Calculations with SevenNet-0 in SevenNet gave the density, bulk modulus, longitudinal speed of sound and Poisson's ratio shown here. The table contains 13 crystals that contain silicon.

```
crystal              density (g/cm³)  bulk modulus (GPa)  longitudinal speed of sound (km/s)  Poisson's ratio
Hf2TaNi2Si3 (Cm)                10.4               189.1                               4.952             0.38
YRu2ReSi2 (Cmmm)                 9.0               185.8                               5.285             0.38
Hf2SiGeO8 (P-1)                  7.6               210.5                               6.799             0.28
HfSiC2 (P6_3mc)                  7.5               192.7                               6.181             0.34
CoNiSiGe (Pmc2_1)                7.2               161.2                               5.505             0.38
Hf2SiGeO8 (I-4m2)                7.1               205.7                               6.769             0.31
TaInSi2O8 (I-4m2)                6.1               214.9                               7.308             0.33
SiGeSn2O8 (C2/m)                 6.0               215.8                               7.719             0.29
NbSi2BiO8 (I-4m2)                5.6               183.4                               6.733             0.37
Si2GeSnO8 (P2/m)                 5.4               242.9                               8.839             0.27
Mn2Al2SiGe (P4mm)                5.1               118.1                               5.402             0.41
Al2Ga2SiO8 (Cm)                  4.3               167.4                               8.052             0.28
Mg3CoSi2O8 (Pmc2_1)              3.5               113.2                               7.302             0.29
```

The longitudinal speed of sound and the Poisson's ratio tend to move in opposite directions. Where the longitudinal speed of sound is higher, the Poisson's ratio is mostly lower. TaInSi2O8 and Hf2SiGeO8 (P-1) go against this tendency. TaInSi2O8 has the higher longitudinal speed of sound of the two (7.308 km/s against 6.799 km/s). Yet its Poisson's ratio is higher (0.33 against 0.28). Mn2Al2SiGe and Hf2TaNi2Si3 form one more exception. With 5.402 km/s, Mn2Al2SiGe has a higher longitudinal speed of sound than Hf2TaNi2Si3 with 4.952 km/s. Even so, Mn2Al2SiGe has a higher Poisson's ratio, at 0.41 against 0.38. Split the table by whether the crystals contain oxygen. The 8 that do have a mean Poisson's ratio of 0.30. The others average 0.38.